On the minimum direct gap and ionisation energy of films with (110) faces that contain arsenic

For 8 films with (110) faces that contain arsenic, the minimum direct gap and ionisation energy were calculated in VASP with HSE03, and the table collects the results. Structural relaxation had been done separately, with PBEsol.

```
crystal,crystal structure,film,minimum direct gap (eV),ionisation energy (eV)
ZnSiAs2(110),I-42d,4.0 Å,1.647,5.8
GaAs(110),zinc blende,4.0 Å,2.263,5.5
In2AsP(110),–,"9 Å, P at the surface",1.423,5.4
InAs(110),–,"9 Å, As at the surface",1.361,5.2
In2SbAs(110),–,"9 Å, Sb at the surface",1.151,4.7
Ti2Rh2SbAs(110),–,"8 Å, Sb at the surface",0.263,4.3
TiRhAs(110),–,"8 Å, As at the surface",0.444,4.3
Ti2Rh2AsP(110),–,"8 Å, P at the surface",0.395,4.1
```

The ionisation energy ranged from 4.1 eV for Ti2Rh2AsP(110) to 5.8 eV for ZnSiAs2(110). Crystals with a higher ionisation energy mostly had a larger minimum direct gap as well. ZnSiAs2(110) and GaAs(110) went against this. ZnSiAs2(110) had the higher ionisation energy, 5.8 eV against 5.5 eV, but its minimum direct gap, 1.647 eV, was smaller than the 2.263 eV of GaAs(110). The mean ionisation energy was 4.2 eV for the 3 crystals that contain titanium, against 5.3 eV for the rest.